Calculated Fermi velocity and density of states near the Fermi level of elemental crystals

Calculated values of Fermi velocity and density of states near the Fermi level are reported here for 11 elemental crystals. They were obtained with GPAW at the PBEsol+SOC level. Structural relaxation had been carried out with PBEsol before the present calculations.

```
crystal,structure,mean Fermi velocity (×10⁵ m/s),DOS within 0.2 eV of the Fermi level (states/eV per atom)
Ce,hcp,2.42,2.87
Y,hcp,2.63,1.94
Ti,hcp,2.76,1.06
Sr,bcc,2.79,1.14
Lu,hcp,2.91,1.65
Fe,hcp,3.71,1.17
Ir,hcp,4.99,1.17
Rh,fcc,6.02,1.29
Ru,hcp,6.96,0.78
Zn,hcp,14.52,0.18
In,I4/mmm,15.04,0.43
```

Ce shows the highest density of states near the Fermi level of all entries, 2.87 states/eV per atom. At the other end of the range lies Zn, with 0.18 states/eV per atom. As a rule, though not in every case, the density of states near the Fermi level is lower for crystals whose Fermi velocity is higher. Rh and Ti depart from this trend: Rh has the higher Fermi velocity (6.02 ×10⁵ m/s against 2.76 ×10⁵ m/s), yet its density of states near the Fermi level is higher (1.29 states/eV per atom against 1.06 states/eV per atom).